Overview of density, minimum direct gap and mean nearest-neighbour distance in crystals of space group R3m

This table lists the density, minimum direct gap and mean nearest-neighbour distance of 11 crystals of space group R3m, as calculated with PBEsol in Quantum ESPRESSO.

```
crystal      density (g/cm³)  minimum direct gap (eV)  mean nearest-neighbour distance (Å)
GeSn4Te4Se               6.5                      0.2                               2.9881
GeSnTeSe                 6.3                      0.2                               2.8499
Zn3Cd2Te4Se              5.7                      0.5                               2.6307
In7AsP6                  4.9                      0.3                               2.5484
Zn3Cd5Se7S               5.5                      0.5                               2.5196
Ga3AlAs4                 4.9                      0.6                               2.4513
YSc3InN5                 5.6                      1.2                               2.2730
Zn3BeSeS3                4.2                      1.8                               2.2471
ZnBe3Se4                 4.7                      2.8                               2.2406
BaTiO3                   6.1                      2.7                               2.0582
MgScGaO4                 4.3                      3.3                               1.9686
```

Where the minimum direct gap is larger, the mean nearest-neighbour distance tends to be smaller. Compared with In7AsP6, Zn3Cd2Te4Se has the larger minimum direct gap (0.5 eV against 0.3 eV), yet its mean nearest-neighbour distance, at 2.6307 Å against 2.5484 Å, is larger.